Values of energy above the bulk, effective electron mass and layer spacing in sheets that contain selenium

Calculations with rev-vdW-DF2, run in VASP 6.6.1, provide the energy above the bulk, effective electron mass and layer spacing of the 10 sheets that contain selenium below.

| crystal | form | energy above the bulk (J/m²) | electron mass (mₑ) | layer spacing (Å) |
|---|---|---|---|---|
| In4TeSeS2 | 2 layers | 0.239 | 0.17 | 8.523 |
| InSe | 2 layers | 0.255 | 0.15 | 8.369 |
| Ga2TeSe | 2 layers | 0.271 | 0.13 | 8.239 |
| Ga4Se3S | 2 layers | 0.255 | 0.16 | 7.951 |
| Ga2SeS | 4 layers | 0.269 | 0.17 | 7.911 |
| ZnSnSeS | 3 layers | 0.308 | 0.46 | 7.907 |
| CdPSe3 | 2 layers | 0.291 | 0.14 | 6.680 |
| HfSn2SeS5 | 2 layers | 0.294 | 1.07 | 5.959 |
| Sb4Se3S3 | 2 layers | 0.514 | 0.28 | 5.789 |
| AlSe | 5 layers | 0.280 | 0.46 | 5.459 |

Sb4Se3S3 shows the highest energy above the bulk in the table, at 0.514 J/m², while In4TeSeS2 shows the lowest energy above the bulk, at 0.239 J/m². In most pairs of crystals, the one with the higher energy above the bulk has the smaller layer spacing. Compared with AlSe, ZnSnSeS has a higher energy above the bulk (0.308 J/m² against 0.280 J/m²) and still a layer spacing that is larger (7.907 Å against 5.459 Å).